For 17 crystals of space group C2, the densities were calculated with SevenNet-l3i5 using SevenNet, and the results are collected in the table below. No calculation was needed for the mean atomic mass, which is obtained from the formula.

| crystal | density (g/cm³) | mean atomic mass (u) |
|---|---|---|
| Mg2C2S3O3 | 1.9 | 21.7 |
| Li6TaNbO16 | 3.5 | 23.8 |
| Si3SnO8 | 2.8 | 27.6 |
| Na6TaNbO16 | 3.4 | 27.8 |
| V2MnFeO7 | 3.7 | 29.5 |
| Mg3ZnGe4O12 | 4.5 | 31.0 |
| K6TaNbO16 | 3.3 | 31.9 |
| LuScSi2O7 | 4.8 | 35.3 |
| LuScTi2O7 | 4.6 | 38.9 |
| Ti2Si3Ge | 4.8 | 42.1 |
| Mg10GaTl | 3.2 | 43.1 |
| KLiTa2O6 | 5.9 | 50.4 |
| Ga3In2P5 | 4.3 | 59.4 |
| HfTiSi2Ge2 | 7.3 | 71.3 |
| AlInHgSe2O2 | 5.4 | 76.0 |
| AlInHgTe2Se2 | 5.6 | 107.9 |
| Cu3Au7 | 15.8 | 156.9 |

On the whole, the mean atomic mass is higher where the density is higher. The trend does not hold everywhere. Compare Mg3ZnGe4O12 and Mg10GaTl, with a density of 4.5 g/cm³ and 3.2 g/cm³ respectively. Although Mg3ZnGe4O12 has the higher density, its mean atomic mass of 31.0 u is lower than the 43.1 u found for Mg10GaTl. Mg10GaTl is less dense than Mg3ZnGe4O12 even though its atoms are heavier. The reason is its larger volume per atom, 22.459 Å³ against 11.378 Å³, since density is simply mean atomic mass divided by volume per atom. The series Li6TaNbO16 3.5 g/cm³, Na6TaNbO16 3.4 g/cm³, K6TaNbO16 3.3 g/cm³ differs in one element only, taken successively down its group. Along it, the density falls each time. The density ranges from 1.9 g/cm³ for Mg2C2S3O3 to 15.8 g/cm³ for Cu3Au7. Of the crystals in the table, 11 contain oxygen. Their mean density is 4.0 g/cm³, whereas that of the rest is 6.8 g/cm³.